Here we look at 11 point defects in crystals that contain carbon. Their maximum shift of a host atom and outward shift of the neighbours were calculated with PBE in VASP and are given in the table.

| crystal | crystal structure | defect | max. shift of a host atom (Å) | mean outward shift of neighbours (Å) |
|---|---|---|---|---|
| SiC | zinc blende | C vacancy, cell of 53 atoms | 0.02 | 0.022 |
| HfTaAlC | P-3m1 | C vacancy (next to 6 Ta), cell of 31 atoms | 0.03 | -0.004 |
| HfTaC2 | P-6m2 | C vacancy (next to 2 Hf and 3 Ta), cell of 31 atoms | 0.06 | 0.030 |
| Ti4Cr2CN | P-3m1 | C vacancy, cell of 31 atoms | 0.07 | 0.069 |
| Ta2NbC3 | I4/mmm | C vacancy (next to 1 Nb and 5 Ta), cell of 29 atoms | 0.09 | 0.075 |
| ZrHf3CN3 | I4mm | Hf vacancy (next to 2 C and 4 N), cell of 31 atoms | 0.14 | 0.092 |
| TiTaC2 | Pmm2 | C vacancy (next to 2 Ta and 4 Ti), cell of 31 atoms | 0.17 | 0.128 |
| SiC4 | R3m | C vacancy (site 1 of 8), cell of 39 atoms | 0.24 | 0.183 |
| TiSiC2 | P3m1 | C-on-Si antisite (site 2 of 2), cell of 32 atoms | 0.29 | -0.199 |
| TiSi5C6 | P3m1 | Ti vacancy, cell of 47 atoms | 1.01 | 0.541 |
| TaSiSnC | Pmm2 | Si-on-C antisite, cell of 32 atoms | 1.06 | 1.053 |

Crystals with a larger outward shift of the neighbours mostly have a larger maximum shift of a host atom as well. The C vacancy in Ti4Cr2CN and the C-on-Si antisite in TiSiC2 go against this. Although the C vacancy in Ti4Cr2CN has the larger outward shift of the neighbours of the two, 0.069 Å against -0.199 Å, its maximum shift of a host atom is smaller, 0.07 Å against 0.29 Å.